### Electron affinity, minimum direct gap and ionisation energy of films that contain phosphorus: Calculated Values

Calculated with PBE in GPAW, the electron affinity, minimum direct gap and ionisation energy of 16 films that contain phosphorus are collected in the table below. Structures come from a prior relaxation with PBEsol.

```json
[
  {"crystal": "AsP(11-20)", "crystal structure": "R3m", "film": "5.4 Å", "electron affinity (eV)": 4.66, "minimum direct gap (eV)": 0.56, "ionisation energy (eV)": 5.0},
  {"crystal": "CdSiP2(11-20)", "crystal structure": "–", "film": "8 Å, P at the surface", "electron affinity (eV)": 4.62, "minimum direct gap (eV)": 0.73, "ionisation energy (eV)": 5.1},
  {"crystal": "Ga3Bi2P(100)", "crystal structure": "Imm2", "film": "8.5 Å", "electron affinity (eV)": 3.80, "minimum direct gap (eV)": 0.75, "ionisation energy (eV)": 4.4},
  {"crystal": "RbBa2PCl2(11-20)", "crystal structure": "P-6m2", "film": "8.9 Å", "electron affinity (eV)": 1.84, "minimum direct gap (eV)": 0.89, "ionisation energy (eV)": 2.7},
  {"crystal": "In3Sb2P(11-20)", "crystal structure": "P3m1", "film": "8.9 Å", "electron affinity (eV)": 3.66, "minimum direct gap (eV)": 0.96, "ionisation energy (eV)": 4.6},
  {"crystal": "BeSnP2(110)", "crystal structure": "I-42d", "film": "7.6 Å", "electron affinity (eV)": 4.44, "minimum direct gap (eV)": 1.11, "ionisation energy (eV)": 5.1},
  {"crystal": "Al3In3SbAs3P2(10-10)", "crystal structure": "P31m", "film": "12.4 Å", "electron affinity (eV)": 3.81, "minimum direct gap (eV)": 1.30, "ionisation energy (eV)": 5.0},
  {"crystal": "Ga2PN(11-20)", "crystal structure": "P3m1", "film": "5.3 Å", "electron affinity (eV)": 4.31, "minimum direct gap (eV)": 1.32, "ionisation energy (eV)": 5.4},
  {"crystal": "Ga2SbP(11-20)", "crystal structure": "P3m1", "film": "8.1 Å", "electron affinity (eV)": 3.71, "minimum direct gap (eV)": 1.38, "ionisation energy (eV)": 4.8},
  {"crystal": "Ga2AsP(010)", "crystal structure": "Cm", "film": "17.6 Å", "electron affinity (eV)": 3.72, "minimum direct gap (eV)": 1.43, "ionisation energy (eV)": 5.0},
  {"crystal": "Al2In3As2P3(010)", "crystal structure": "Cm", "film": "8.2 Å", "electron affinity (eV)": 3.86, "minimum direct gap (eV)": 1.48, "ionisation energy (eV)": 5.2},
  {"crystal": "Ga3AsP2(11-20)", "crystal structure": "P3m1", "film": "7.8 Å", "electron affinity (eV)": 4.09, "minimum direct gap (eV)": 1.55, "ionisation energy (eV)": 5.2},
  {"crystal": "Al2PN(11-20)", "crystal structure": "P3m1", "film": "6.9 Å", "electron affinity (eV)": 3.74, "minimum direct gap (eV)": 1.55, "ionisation energy (eV)": 5.3},
  {"crystal": "MgSiP2(010)", "crystal structure": "Pna2_1", "film": "12.1 Å", "electron affinity (eV)": 3.93, "minimum direct gap (eV)": 1.79, "ionisation energy (eV)": 5.6},
  {"crystal": "Ga3As2P(10-10)", "crystal structure": "P6_3mc", "film": "3.4 Å", "electron affinity (eV)": 3.44, "minimum direct gap (eV)": 1.85, "ionisation energy (eV)": 5.3},
  {"crystal": "LiZnPS4(100)", "crystal structure": "I-4", "film": "5.7 Å", "electron affinity (eV)": 3.36, "minimum direct gap (eV)": 2.85, "ionisation energy (eV)": 6.1}
]
```

At 2.85 eV, the minimum direct gap of LiZnPS4(100) is the largest in the set, and at 0.56 eV, that of AsP(11-20) is the smallest. Crystals with a larger minimum direct gap mostly have a higher ionisation energy as well.

Ga2SbP(11-20) and CdSiP2(11-20) run against this tendency: Ga2SbP(11-20) has the larger minimum direct gap (1.38 eV against 0.73 eV), yet its ionisation energy is lower, 4.8 eV against 5.1 eV. Likewise, the minimum direct gap of Ga3AsP2(11-20) is larger than that of Ga2PN(11-20), 1.55 eV against 1.32 eV, yet the ionisation energy of Ga3AsP2(11-20) is lower, 5.2 eV against 5.4 eV.